# Electron affinity, ionisation energy and surface energy of films with (100) faces from calculation

Here you find 14 films with (100) faces with their electron affinity, ionisation energy and surface energy, each calculated with PBEsol in Quantum ESPRESSO 7.5.

| crystal | crystal structure | film | electron affinity (eV) | ionisation energy (eV) | surface energy (J/m²) |
|---|---|---|---|---|---|
| La2Si3N4O3(100) | P-42_1m | 11.7 Å | 2.191 | 4.08 | 2.3 |
| Zn2SeS(100) | Pmn2_1 | 7.8 Å | 3.582 | 6.00 | 0.4 |
| SrCaTi2O6(100) | I-42m | 10.8 Å | 3.694 | 6.33 | 1.0 |
| AlIn4SbP4(100) | I-4 | 14.0 Å | 3.700 | 4.57 | 0.8 |
| Zn5TeSe4(100) | I-4m2 | 8.1 Å | 3.755 | 5.35 | 0.4 |
| MgCd4Se4S(100) | Imm2 | 4.3 Å | 3.794 | 5.78 | 0.3 |
| Cs2SnBrCl5(100) | I4mm | 3.7 Å | 4.032 | 6.82 | 0.1 |
| ZnCd4Se3S2(100) | Imm2 | 6.2 Å | 4.091 | 5.74 | 0.4 |
| SiGeO4(100) | P2_1 | 4.3 Å | 4.118 | 8.38 | 0.5 |
| Sr2ScVO6(100) | I4/m | 11.1 Å | 4.407 | 6.10 | 0.9 |
| In2O3(100) | Pbcn | 8.0 Å | 4.607 | 5.81 | 1.1 |
| GaIn2P3(100) | I-4m2 | 6.1 Å | 4.822 | 5.17 | 0.8 |
| NaNiO2(100) | C2/m | 5.0 Å | 6.199 | 6.43 | 0.8 |
| WO3(100) | P4/ncc | 13.2 Å | 7.497 | 8.62 | 0.9 |

Of all entries, La2Si3N4O3(100) shows the highest surface energy (2.3 J/m²) and Cs2SnBrCl5(100) the lowest (0.1 J/m²). If you sort by ionisation energy, the surface energies come out with no clear pattern. Averaged over the 7 crystals that contain oxygen, the surface energy comes to 1.1 J/m². The other crystals give a mean of 0.5 J/m².